Below are 13 crystals of space group Cm. Their effective electron mass and mean nearest-neighbour distance come from calculations with rev-vdW-DF2 in VASP 6.6.1.

```
crystal      electron mass (mₑ)  mean nearest-neighbour distance (Å)
InB5N6                    0.640                                1.513
Sc3AlB2N6                 1.836                                1.712
Mg2GePbO4                 0.479                                2.019
Ge3Sn5O8                  0.382                                2.068
Ge3Pb5O8                  0.620                                2.109
GeSn7O8                   0.333                                2.122
GePb7O8                   0.424                                2.189
Be2IBr3                   0.486                                2.237
Al8Te2Se3S3               0.452                                2.443
Ga4Te2SeS                 0.162                                2.499
Ge8Te3SeS4                0.332                                2.517
GaIn3Se3S                 0.087                                2.564
As4Te3S3                  0.161                                2.577
```

The largest mean nearest-neighbour distance belongs to As4Te3S3, with 2.577 Å. The smallest mean nearest-neighbour distance belongs to InB5N6, with 1.513 Å. In most cases, a larger mean nearest-neighbour distance goes with a smaller effective electron mass. There may be exceptions. An exception is Be2IBr3. Its mean nearest-neighbour distance is larger than that of Ge3Sn5O8, at 2.237 Å against 2.068 Å. Its effective electron mass is larger, though, at 0.486 mₑ against 0.382 mₑ.